### Calculated density of states near the Fermi level and Fermi velocity of crystals that contain nickel

Listed here are density of states near the Fermi level and Fermi velocity for 16 crystals that contain nickel. They were obtained from calculations with Elk 10.4.9 at the WC level. All calculations used geometries relaxed beforehand with PBEsol. Mean atomic masses in the table are derived from the formulae, not from the calculations.

| crystal | structure | DOS within 0.2 eV of the Fermi level (states/eV per atom) | mean atomic mass (u) | mean Fermi velocity (×10⁵ m/s) |
|---|---|---|---|---|
| NiAu2Sn | P4/mmm | 0.6 | 142.84 | 5.09 |
| NiPt2Sn | P4/mmm | 0.4 | 141.89 | 2.37 |
| TiNiPtRu | P4mm | 1.1 | 100.68 | 2.14 |
| TaNi2 | I4/mmm | 0.4 | 99.45 | 4.20 |
| TaNbNi2 | P4/mmm | 1.0 | 97.81 | 3.91 |
| In2Ni | CdI2 type | 0.6 | 96.11 | 5.91 |
| NiTeSe | P3m1 | 0.5 | 88.42 | 5.50 |
| ZnNi3 | Cu3Au type | 1.0 | 60.36 | 2.49 |
| V2Ni | antifluorite | 1.8 | 53.53 | 2.45 |
| AlNi3 | Fm-3m | 0.7 | 50.77 | 3.09 |
| MnNi2Si | Heusler | 0.7 | 50.10 | 3.82 |
| TiAlNi2 | Heusler | 0.9 | 48.06 | 3.09 |
| NiSi | Pmmn | 0.3 | 43.39 | 5.83 |
| AlNi | CsCl type | 0.4 | 42.84 | 7.04 |
| NiSi2 | fluorite | 0.3 | 38.29 | 6.68 |
| Al2Ni | antifluorite | 0.4 | 37.55 | 8.93 |

In this table the Fermi velocity is highest for Al2Ni and lowest for TiNiPtRu, with values of 8.93 ×10⁵ m/s and 2.14 ×10⁵ m/s. In general, the density of states near the Fermi level is lower where the Fermi velocity is higher. The relation is a tendency, not a rule. A counterexample is TaNbNi2 against NiPt2Sn: its Fermi velocity is higher (3.91 ×10⁵ m/s against 2.37 ×10⁵ m/s), but its density of states near the Fermi level of 1.0 states/eV per atom is higher than the 0.4 states/eV per atom of NiPt2Sn. The same inconsistency appears for In2Ni relative to TaNi2. In2Ni has the higher Fermi velocity (5.91 ×10⁵ m/s vs. 4.20 ×10⁵ m/s), whereas its density of states near the Fermi level is higher (0.6 states/eV per atom vs. 0.4 states/eV per atom).